# Crystals of two elements: computed minimum direct gaps

Below are 10 crystals of two elements with their minimum direct gaps. The values were calculated with LDA, using FLEUR. The structures used here were relaxed beforehand with PBEsol. Unlike the other columns, the mean atomic mass follows directly from the formula.

\begin{tabular}{lrr}
\hline
crystal & minimum direct gap (eV) & mean atomic mass (u) \\
\hline
OsSi (P2\_13) & 0.54 & 109.2 \\
AlSb (wurtzite) & 0.93 & 74.4 \\
CsF (CsCl type) & 6.05 & 76.0 \\
GeO2 (I4\_1/amd) & 2.85 & 34.9 \\
AlN (zinc blende) & 4.17 & 20.5 \\
ZnF2 (rutile) & 3.38 & 34.5 \\
Cu2O (Pn-3m) & 0.58 & 47.7 \\
BN (wurtzite) & 8.17 & 12.4 \\
CdSe (zinc blende) & 0.32 & 95.7 \\
GeC (R-3m) & 1.73 & 42.3 \\
\hline
\end{tabular}

The minimum direct gap is largest for BN (8.17 eV) and smallest for CdSe (0.32 eV). On the whole, the minimum direct gap is smaller where the mean atomic mass is higher. CsF and GeO2 go against this. The mean atomic mass of CsF is higher (76.0 u against 34.9 u), but its minimum direct gap is larger (6.05 eV against 2.85 eV).